### Density, electronic permittivity, minimum optical phonon frequency and static permittivity of crystals of space group P-4m2, calculated values

We report the density, electronic permittivity, minimum optical phonon frequency and static permittivity of 9 crystals of space group P-4m2. Each value was calculated with PBEsol, as implemented in Quantum ESPRESSO 7.5.

```
crystal	density (g/cm³)	electronic relative permittivity	min. optical phonon at Γ (cm⁻¹)	static relative permittivity
KYMgN2	2.829	4.90	45	13
ZnBeTe2	5.491	8.31	72	10
KNaZrN2	3.115	5.83	75	26
Be4Te3Se	4.984	7.32	76	9
KTiCuN2	3.832	7.44	91	16
Sc2AlInN4	4.434	6.48	103	12
NaTiCuN2	3.926	7.69	107	16
ScAlGa2N4	4.693	5.97	126	11
GaAlN2	4.735	5.21	252	9
```

A higher density is, in most cases, accompanied by a lower static permittivity. Compared with GaAlN2, ZnBeTe2 has a higher density (5.491 g/cm³ against 4.735 g/cm³) but a higher static permittivity (10 against 9), contrary to the trend. The 3 crystals that contain potassium have a mean density of 3.259 g/cm³, compared with 4.710 g/cm³ for the others.